Calculations with TASK in VASP 6.6.1 were carried out for 7 crystals that contain titanium. The table gives the resulting effective electron mass, band gap and effective hole mass. Structural relaxation was carried out separately, with r2SCAN, before the present calculations. The column for mean atomic mass requires no calculation of the kind described above. It is determined by the formula.

```
crystal             electron mass (mₑ)  mean atomic mass (u)  band gap (eV)  hole mass (mₑ)
TiZnN2 (P3m1)                      1.7                    35           1.61             0.4
TiO2 (Pbca)                        1.5                    27           3.16             1.5
TiCdN2 (P3m1)                      0.3                    47           1.31             0.4
TiSnS4 (I-4)                       0.7                    49           1.62             1.1
BaTiAl2O6 (P4/mmm)                 1.3                    34           0.74             2.0
CaTiN2 (P3m1)                      2.1                    29           2.24             0.7
TiMnAlPt (F-43m)                   0.9                    81           0.56             0.5
```

CaTiN2 shows the largest effective electron mass, 2.1 mₑ, whereas TiCdN2 shows the smallest, 0.3 mₑ. A larger effective electron mass generally goes together with a lower mean atomic mass in this table. The tendency does not hold for TiMnAlPt and TiCdN2. Although the effective electron mass of TiMnAlPt is larger (0.9 mₑ, compared with 0.3 mₑ), its mean atomic mass of 81 u is higher than the 47 u of TiCdN2.